### Results for net spin moment per atom, volume per atom, density and formation energy of crystals of four elements

For 11 crystals of four elements, the net spin moment per atom, volume per atom, density and formation energy were calculated with revPBE using SIESTA 5.4.2, and the values are given below.

\begin{tabular}{lrrrrr}
\hline
crystal & structure & net moment per atom (μB) & volume per atom (Å³) & density (g/cm³) & formation energy (eV/atom) \\
\hline
CoNi3PdPt3 & P-4m2 & 0.71 & 13.589 & 14.155 & -0.0645 \\
SrCaRu2O6 & Imm2 & 0.37 & 12.367 & 5.718 & -1.7550 \\
BaSrRu2O6 & Imm2 & 0.37 & 13.158 & 6.601 & -1.7359 \\
TiAlCoPt & Pmmm & 0.30 & 14.421 & 9.467 & -0.6709 \\
CaLu2CrO6 & R-3 & 0.20 & 13.136 & 6.801 & -2.7657 \\
AlRuBi2O6 & P4/mmm & 0.12 & 12.101 & 8.810 & -1.2309 \\
Sr2NbRuO6 & I4/m & 0.10 & 13.041 & 5.924 & -2.4726 \\
Ba2NbRuO6 & Fm-3m & 0.10 & 13.805 & 6.792 & -2.4627 \\
Ca2NbRuO6 & I4/m & 0.10 & 12.337 & 4.982 & -2.4104 \\
Sr2VSbO6 & Pm & 0.07 & 16.868 & 4.370 & -2.3031 \\
CaMgTi4O8 & Amm2 & 0.04 & 10.699 & 4.255 & -2.8089 \\
\hline
\end{tabular}

The largest net spin moment per atom in the table is found for CoNi3PdPt3 (0.71 μB), the smallest for CaMgTi4O8 (0.04 μB). A tendency is seen for the net spin moment per atom to rise with the formation energy: a higher formation energy mostly goes with a larger net spin moment per atom.

Against the trend, a higher formation energy is found for Sr2VSbO6 than for CaLu2CrO6 (-2.3031 eV/atom and -2.7657 eV/atom), whereas the net spin moment per atom of Sr2VSbO6 is smaller: 0.07 μB, compared with 0.20 μB. A mean net spin moment per atom of 0.10 μB is found for the 3 crystals that contain niobium, compared with 0.27 μB for the rest.